Values of effective electron mass and volume per atom for crystals of 5 elements

The following 7 crystals of 5 elements are shown with effective electron mass and volume per atom. The calculations used PBEsol+U and were run in VASP 6.6.1. The mean atomic mass is not a calculated result. It follows from the formula. These calculations do not tell whether each crystal can be made. Some of them exist only on paper.

| crystal | structure | electron mass (mₑ) | volume per atom (Å³) | mean atomic mass (u) |
|---|---|---|---|---|
| ZrHfTiGeO8 | P222 | 2.22 | 10.3 | 43.18 |
| ZnAl3GaCdO8 | R3m | 0.30 | 10.2 | 32.60 |
| ZnAl2Ga2CdO8 | Imm2 | 0.27 | 10.4 | 35.66 |
| BaSrZnTeO6 | F-43m | 0.22 | 12.7 | 51.39 |
| NdCu2BiSe2O2 | P4mm | 0.18 | 16.8 | 83.78 |
| Mg2ZnHgTeS3 | Cm | 0.16 | 24.3 | 67.30 |
| Mg2ZnHgTe3S | Cm | 0.12 | 29.3 | 91.18 |

The volume per atom is largest for Mg2ZnHgTe3S (29.3 Å³) and smallest for ZnAl3GaCdO8 (10.2 Å³). Where the effective electron mass is larger, the volume per atom is mostly smaller. Compare ZrHfTiGeO8 and ZnAl3GaCdO8. The effective electron mass is larger for ZrHfTiGeO8 (2.22 mₑ) than for ZnAl3GaCdO8 (0.30 mₑ). The volume per atom is larger for ZrHfTiGeO8 (10.3 Å³) than for ZnAl3GaCdO8 (10.2 Å³).